Maximum atomic spin moment, density of states near the Fermi level and work function for films with (10-10) faces that contain selenium

Calculated values (PBEsol, GPAW) of the maximum atomic spin moment, density of states near the Fermi level and work function are tabulated for 7 films with (10-10) faces that contain selenium.

```
crystal	crystal structure	film	max. spin moment of an atom (μB)	DOS within 0.2 eV of the Fermi level (states/eV per atom)	work function (eV)
Fe3Se2S(10-10)	–	10 Å, S at the surface	2.285	1.16	5.187
VCrSe2(10-10)	P-3m1	6.3 Å	2.986	0.85	4.571
V3P2Se(10-10)	–	8 Å, Se at the surface	0.212	1.01	4.293
Fe3TeSe2(10-10)	–	10 Å, Te at the surface	1.928	1.15	4.609
FeSe(10-10)	NiAs type	6.4 Å	1.784	1.24	4.889
Cr3Te2Se(10-10)	–	10 Å, Se at the surface	3.365	0.62	4.610
MnZnSe2(10-10)	P-3m1	6.5 Å	4.048	0.34	4.914
```

- The largest maximum atomic spin moment in the table is found for MnZnSe2(10-10) (4.048 μB), the smallest for V3P2Se(10-10) (0.212 μB).
- As a rule, the maximum atomic spin moment falls as the density of states near the Fermi level rises in this table.
- Fe3Se2S(10-10) and V3P2Se(10-10) run against this. Fe3Se2S(10-10) has the higher density of states near the Fermi level (1.16 states/eV per atom against 1.01 states/eV per atom), but its maximum atomic spin moment, 2.285 μB, is larger than the 0.212 μB of V3P2Se(10-10).